The 7 crystals that contain zinc in the table below are compared by their band gaps, which were computed with VASP 6.6.1 at the PBE+D3 level. The crystal structures used here had already been relaxed with r2SCAN before these calculations were carried out. Unlike the other columns, the mean atomic mass was not calculated but taken from the formula of each crystal.

```
crystal	mean atomic mass (u)	band gap (eV)
Ca5ZnO6 (P-6m2)	30.15	2.36
Mg2ZnHgO4 (Amm2)	47.32	0.71
Zn2Cd3Sn3O8 (C2)	59.51	0.78
ZnCd2Se2S (I-4m2)	80.03	0.84
ZnTe (zinc blende)	96.49	1.23
ZnHgSe2 (P3m1)	105.98	0.00
MgZnCd4Te6 (Cm)	108.74	0.92
```

There is no clear link between the band gap and the mean atomic mass in the data collected here. At 2.36 eV, the band gap of Ca5ZnO6 is the largest in the table, whereas ZnHgSe2 has the smallest band gap, with 0.00 eV.